Below you will find 7 crystals of the WC type, together with their density of states near the Fermi level, Fermi velocity and net spin moment per atom. These numbers were calculated using GPAW and PBE. These calculations start from crystal structures that had been relaxed with another method, namely PBEsol. The mean atomic mass is included for comparison. It follows from the formula rather than from the calculations.

| crystal | mean atomic mass (u) | DOS within 0.2 eV of the Fermi level (states/eV per atom) | mean Fermi velocity (×10⁵ m/s) | net moment per atom (μB) |
|---|---|---|---|---|
| HfV | 115 | 1.38 | 2.41 | 0.551 |
| VC | 31 | 0.91 | 2.52 | 0.228 |
| CoAg | 83 | 1.03 | 3.30 | 0.854 |
| CoRh | 81 | 1.20 | 3.43 | 1.163 |
| FePd | 81 | 0.88 | 3.46 | 1.569 |
| FeCu | 60 | 0.78 | 3.82 | 1.165 |
| FePt | 125 | 0.76 | 4.08 | 1.560 |

As a rule, crystals with a higher Fermi velocity also have a larger net spin moment per atom, though there are exceptions. Compared with HfV, VC has the higher Fermi velocity (2.52 ×10⁵ m/s against 2.41 ×10⁵ m/s), yet its net spin moment per atom of 0.228 μB is smaller than the 0.551 μB of HfV. Averaged over the 3 crystals that contain iron, the net spin moment per atom is 1.431 μB, compared with 0.699 μB for the remaining crystals.